Computed net spin moments per atom for crystals of four elements

For 9 crystals of four elements, the table gives net spin moments per atom as calculated with PBEsol in Quantum ESPRESSO 7.5. The column of mean atomic mass follows from the formula alone.

| crystal | mean atomic mass (u) | net moment per atom (μB) |
|---|---|---|
| Li2MnSiO4 (I-42m) | 20.1 | 0.0 |
| YVSi2S2 (P4mm) | 43.4 | 0.0 |
| Al6CoNi3Rh2 (Pmm2) | 50.2 | 0.0 |
| Ba2FeTeO6 (Fm-3m) | 55.4 | 0.4 |
| ZrHf2V2S10 (R3m) | 58.0 | 0.2 |
| Al5Cu2IrRu (Pmm2) | 61.7 | 0.1 |
| TiVCo4Sn2 (P4/nmm) | 71.5 | 0.6 |
| Ta2CrWN4 (Pmm2) | 81.7 | 0.2 |
| Co2Cu2PtIr (P3m1) | 105.4 | 0.7 |

As a rule, a higher mean atomic mass goes with a larger net spin moment per atom in this table. Compare Al5Cu2IrRu with Ba2FeTeO6: Al5Cu2IrRu has the higher mean atomic mass, 61.7 u against 55.4 u, and still its net spin moment per atom (0.1 μB) is smaller than that of Ba2FeTeO6 (0.4 μB). Taking the 3 crystals that contain cobalt as one group, their mean net spin moment per atom is 0.4 μB, against 0.2 μB for the rest.